For this sheet I ran r2SCAN calculations in VASP on 9 gallium-doped crystals. The table gives the resulting maximum gap near the Fermi level and distance to the site's neighbours.

<table>
<tr><th>crystal</th><th>crystal structure</th><th>defect</th><th>max. gap near the Fermi level (eV)</th><th>mean distance to neighbours (Å)</th></tr>
<tr><td>Si3Ge3N8</td><td>R3</td><td>Ga-doped, cell of 28 atoms</td><td>3.4</td><td>1.894</td></tr>
<tr><td>InF3</td><td>R-3c</td><td>Ga-doped, cell of 32 atoms</td><td>5.0</td><td>1.913</td></tr>
<tr><td>Si3GeO8</td><td>Immm</td><td>Ga-doped, cell of 36 atoms</td><td>4.6</td><td>1.919</td></tr>
<tr><td>Cr2CdO4</td><td>spinel</td><td>Ga-doped, cell of 28 atoms</td><td>1.7</td><td>1.927</td></tr>
<tr><td>SiN2</td><td>Pa-3</td><td>Ga-doped, cell of 24 atoms</td><td>5.1</td><td>2.008</td></tr>
<tr><td>Zn3CdHg2S6</td><td>P3m1</td><td>Ga-doped, cell of 36 atoms</td><td>0.4</td><td>2.363</td></tr>
<tr><td>AlIn3Sb2P2</td><td>Cm</td><td>Ga-doped, cell of 32 atoms</td><td>0.3</td><td>2.533</td></tr>
<tr><td>ZnCdSe2</td><td>P3m1</td><td>Ga-doped, cell of 32 atoms</td><td>0.9</td><td>2.576</td></tr>
<tr><td>GeTe</td><td>R3m</td><td>Ga-doped, cell of 32 atoms</td><td>0.3</td><td>3.038</td></tr>
</table>

The distance to the site's neighbours is largest for Ga-doped GeTe, with 3.038 Å, and smallest for Ga-doped Si3Ge3N8, with 1.894 Å. The maximum gap near the Fermi level and the distance to the site's neighbours tend to move in opposite directions: where the maximum gap near the Fermi level is larger, the distance to the site's neighbours is mostly smaller. Not every pair follows this. For Ga-doped SiN2 the maximum gap near the Fermi level is 5.1 eV and for Ga-doped Si3Ge3N8 it is 3.4 eV, so Ga-doped SiN2 has the larger maximum gap near the Fermi level, yet the distance to the site's neighbours of Ga-doped SiN2, 2.008 Å, is larger than that of Ga-doped Si3Ge3N8, 1.894 Å. The mean distance to the site's neighbours is 1.940 Å among the 3 crystals that contain silicon and 2.392 Å among the others.